For 15 crystals that contain arsenic, the volume per atom and maximum atomic spin moment were calculated with PBE+U using VASP 6.6.1, and the results are given below. The mean atomic mass is not a calculated result but follows from the formula.

\begin{tabular}{lrrrr}
\hline
crystal & structure & volume per atom (Å³) & max. spin moment of an atom (μB) & mean atomic mass (u) \\
\hline
Na4Eu2SnAs4 & Cc & 28.56 & 6.8 & 74 \\
Na4Eu2GeAs4 & Cc & 27.30 & 6.8 & 70 \\
Na4Eu2SiAs4 & Cc & 26.76 & 6.8 & 66 \\
Gd2Ru12As7 & P-3 & 15.93 & 6.9 & 98 \\
KCoAs3O9 & Cc & 15.83 & 2.8 & 33 \\
GdNi9As5 & P6\_3/mmc & 14.42 & 6.9 & 71 \\
Fe2As3O10 & P2\_1/m & 13.67 & 4.1 & 33 \\
Co2SbAsO6 & Cmcm & 13.54 & 2.7 & 41 \\
BaNi2As2O8 & R-3 & 13.44 & 1.8 & 41 \\
Sr2MnAs2O9 & C2/c & 13.27 & 3.2 & 37 \\
SrNi2As2O8 & R-3 & 12.64 & 1.8 & 37 \\
LiFeAsO4 & Pnma & 11.70 & 3.8 & 29 \\
Ca2CoAsO6 & C2/m & 11.00 & 3.0 & 31 \\
Li2Fe3AsO8 & R-3m & 10.75 & 4.3 & 27 \\
VFe2As3O12 & Cmm2 & 10.22 & 4.3 & 32 \\
\hline
\end{tabular}

The volume per atom is largest for Na4Eu2SnAs4 (28.56 Å³) and smallest for VFe2As3O12 (10.22 Å³). Where the mean atomic mass is higher, the volume per atom is mostly larger too. BaNi2As2O8 and KCoAs3O9 go against this tendency. The mean atomic mass of BaNi2As2O8 is higher (41 u against 33 u), yet its volume per atom is smaller: 13.44 Å³ against 15.83 Å³. Averaged over the 3 crystals that contain sodium, the volume per atom is 27.54 Å³. For the rest it is 13.03 Å³. At nearly equal mean atomic mass, 70 u for Na4Eu2GeAs4 and 71 u for GdNi9As5, the two crystals differ clearly in volume per atom, with 27.30 Å³ and 14.42 Å³. These results do not establish that every listed crystal can be synthesized. Some are known only from calculations.